The table lists the mean nearest-neighbour distance and bulk modulus of 10 elemental crystals, all calculated with MEAM in LAMMPS 22 Jul 2025.

| crystal | structure | mean nearest-neighbour distance (Å) | bulk modulus (GPa) |
|---|---|---|---|
| Mg | fcc | 3.20 | 37 |
| Nb | bcc | 2.86 | 173 |
| Al | fcc | 2.86 | 80 |
| Al | P6_3/mmc | 2.84 | 79 |
| Pt | fcc | 2.77 | 289 |
| Pd | hcp | 2.74 | 195 |
| V | bcc | 2.60 | 159 |
| Co | fcc | 2.50 | 195 |
| Fe | bcc | 2.48 | 173 |
| C | diamond | 1.54 | 445 |

The table shows a tendency for the mean nearest-neighbour distance to drop as the bulk modulus rises. Compare Pt and Fe: the bulk modulus is 289 GPa for Pt and 173 GPa for Fe, while the mean nearest-neighbour distance is 2.77 Å and 2.48 Å. Against the tendency, the mean nearest-neighbour distance of Pt is larger. No crystal in the table exceeds the bulk modulus of C, and none falls below that of Mg.